## Calculated outward shift of the neighbours, maximum gap near the Fermi level and maximum shift of a host atom of bismuth vacancies

In a series of unnamed-code calculations with r2SCAN, the outward shift of the neighbours, maximum gap near the Fermi level and maximum shift of a host atom were determined for 10 bismuth vacancies, and the table summarizes the outcome.

```
crystal      crystal structure                                                defect  mean outward shift of neighbours (Å)  max. gap near the Fermi level (eV)  max. shift of a host atom (Å)
Ba2TaBiO6                  R-3                          Bi vacancy, cell of 39 atoms                                 0.010                               2.711                           0.33
SrAgBiSe3               P2_1/m                          Bi vacancy, cell of 23 atoms                                 0.026                               1.707                           0.30
NaTi2BiO6                   R3                          Bi vacancy, cell of 39 atoms                                 0.096                               1.614                           0.40
BiFeO3                     R3c                          Bi vacancy, cell of 39 atoms                                 0.166                               0.518                           0.36
Bi2Sb2Te5Se                 Cm  Bi vacancy (next to 2 Se and 4 Te), cell of 29 atoms                                 0.166                               0.720                           0.71
KBiS2                     R-3m                          Bi vacancy, cell of 27 atoms                                 0.182                               1.992                           0.22
LiBiO3                     R-3                          Bi vacancy, cell of 39 atoms                                 0.228                               0.582                           0.35
MoBiF6                     R-3                          Bi vacancy, cell of 31 atoms                                 0.263                               0.822                           0.27
KBi2SbO6                    R3            Bi vacancy (site 1 of 2), cell of 39 atoms                                 0.332                               1.840                           0.96
GeBi2O5                 Cmc2_1                          Bi vacancy, cell of 31 atoms                                 0.403                               2.294                           0.87
```

The maximum gap near the Fermi level spans a range from 0.518 eV for the Bi vacancy in BiFeO3 up to 2.711 eV for the Bi vacancy in Ba2TaBiO6. Sorting the crystals by maximum gap near the Fermi level does not bring their maximum shift of a host atom into any recognizable order.